Crystals of two elements: net spin moments per atom

For 6 crystals of two elements, net spin moments per atom were computed with FLEUR at the LDA (VWN) level and are collected below. Geometry relaxation had been carried out with rVV10 before these calculations. The mean atomic mass is not a calculated result but follows from the formula.

```
crystal            mean atomic mass (u)  net moment per atom (μB)
CoCl2 (R-3m)                         43                       1.0
CoI2 (CdI2 type)                    104                       0.9
NiO (P4/nmm)                         37                       0.5
CrBr2 (C2/m)                         71                       1.3
CoCl2 (CdI2 type)                    43                       1.0
CoBr2 (CdI2 type)                    73                       1.0
```

We see no systematic dependence of mean atomic mass on net spin moment per atom here. Across the set, net spin moment per atom spans 0.5 μB (NiO) to 1.3 μB (CrBr2).